Sheets that contain iodine, calculated mean nearest-neighbour distance and ionisation energy

Each row gives mean nearest-neighbour distance and ionisation energy for one of 15 sheets that contain iodine. The values come from rev-vdW-DF2 calculations in VASP.

| crystal | form | mean nearest-neighbour distance (Å) | ionisation energy (eV) |
|---|---|---|---|
| TiMnI6 | 2 layers | 2.7664 | 5.67 |
| CdI2 | single layer | 3.0108 | 6.46 |
| PbIF | single layer | 2.8308 | 6.68 |
| NiI2 | single layer | 2.7214 | 5.28 |
| GeI2 | single layer | 3.0182 | 6.04 |
| MnI2 | 3 layers | 2.8906 | 5.50 |
| TlAuI4 | 2 layers | 2.8092 | 5.96 |
| NiPbI4 | 2 layers | 2.8613 | 5.83 |
| La2GeI2 | 3 layers | 3.1603 | 5.01 |
| Mg3ICl5 | 2 layers | 2.5490 | 7.30 |
| GeSnPI | single layer | 2.6482 | 5.41 |
| BiIO | 2 layers | 2.6987 | 6.45 |
| MgZnI4 | single layer | 2.8794 | 6.40 |
| InI | 3 layers | 3.2412 | 4.91 |
| PbI2 | 2 layers | 3.2452 | 6.38 |

PbI2 and Mg3ICl5 mark the two ends of the mean nearest-neighbour distance range. The value is 3.2452 Å for PbI2 and 2.5490 Å for Mg3ICl5. The mean nearest-neighbour distance does not follow the ionisation energy in any clear way in these data.